## Table of ionisation energy and band gap: films that contain cadmium

Here are the ionisation energy and band gap of 8 films that contain cadmium. None of these values is taken from experiment: each comes from my own AM05 calculation in SIESTA. Before these calculations, I relaxed the crystal structures with PBEsol.

```
crystal             crystal structure    film  ionisation energy (eV)  band gap (eV)
CdAs2O6(11-20)                  P-31m   9.8 Å                    7.45           1.44
Cd2Hg2Te3Se(11-20)               P3m1   9.1 Å                    5.31           1.34
SrCaCd4Sb4(010)                  C2/m   7.0 Å                    3.86           0.53
CdSiCS(11-20)                    P3m1   8.3 Å                    4.37           0.60
CdSnO3(11-20)                     R-3   8.2 Å                    6.76           1.23
CdHg2Te3(010)                    Imm2  13.8 Å                    4.93           0.85
Zn2CdSeS2(100)                   Imm2   5.9 Å                    5.76           2.23
Cd3Te2Se(100)                   I-4m2   4.5 Å                    5.29           2.11
```

In this table CdAs2O6(11-20) has the highest ionisation energy, 7.45 eV, and SrCaCd4Sb4(010) the lowest, 3.86 eV. Crystals with a higher ionisation energy mostly have a larger band gap as well. Not every pair follows this. For CdSnO3(11-20) the ionisation energy is 6.76 eV and for Cd3Te2Se(100) it is 5.29 eV, so CdSnO3(11-20) has the higher ionisation energy, yet the band gap of CdSnO3(11-20), 1.23 eV, is smaller than that of Cd3Te2Se(100), 2.11 eV. For Cd2Hg2Te3Se(11-20) the ionisation energy is 5.31 eV, for Cd3Te2Se(100) it is 5.29 eV, nearly the same value. The band gap, in contrast, is 1.34 eV for Cd2Hg2Te3Se(11-20) and 2.11 eV for Cd3Te2Se(100).